**Computed density and mean nearest-neighbour distance for a set of crystals that contain silicon**

This entry collects the density and mean nearest-neighbour distance of 14 crystals that contain silicon. The values are results of PET-MAD-S 1.6 calculations performed with UPET. The column of mean atomic mass is derived from the chemical formulae rather than from the calculations.

```
crystal               density (g/cm³)  mean atomic mass (u)  mean nearest-neighbour distance (Å)
PdSi (I-4m2)                     7.21                 67.25                                2.511
SiSn (NiAs type)                 5.31                 73.40                                2.843
HfSi3GeSnN8 (Pm)                 5.36                 40.44                                1.795
Si4Ge3Sn (P3m1)                  4.10                 56.12                                2.416
ZrSi5Ge4C2 (Pm)                  4.43                 45.52                                2.136
WMoSi4 (P4/nmm)                  8.16                 65.36                                2.580
CoPdSi4 (R-3m)                   5.43                 46.28                                2.338
Si3Ge2C3 (Cmm2)                  4.14                 33.19                                2.011
SiGeSn (P3m1)                    4.73                 73.14                                2.513
Cd2Cu4Si2Te3Se5 (Cm)             5.48                 82.05                                2.448
CoPtRuSi6 (P3m1)                 6.69                 58.18                                2.342
SiGeSnO6 (P1)                    4.00                 35.05                                1.695
LaNi2Si (R-3m)                   6.85                 71.10                                2.509
Zr3HfSi8 (Pm)                    5.65                 56.40                                2.566
```

- Of the crystals in the table, SiSn has the largest mean nearest-neighbour distance, at 2.843 Å, and SiGeSnO6 the smallest, at 1.695 Å.
- Crystals with a larger mean nearest-neighbour distance tend, on the whole, to have a higher mean atomic mass as well.
- The tendency does not hold for WMoSi4 and Cd2Cu4Si2Te3Se5. With a mean nearest-neighbour distance of 2.580 Å, WMoSi4 lies above Cd2Cu4Si2Te3Se5 at 2.448 Å, yet the mean atomic mass of WMoSi4 is lower, with 65.36 u against 82.05 u.
- With respect to mean nearest-neighbour distance, Si4Ge3Sn and Cd2Cu4Si2Te3Se5 are almost alike, at 2.416 Å and 2.448 Å. With respect to mean atomic mass, they are not: 56.12 u against 82.05 u.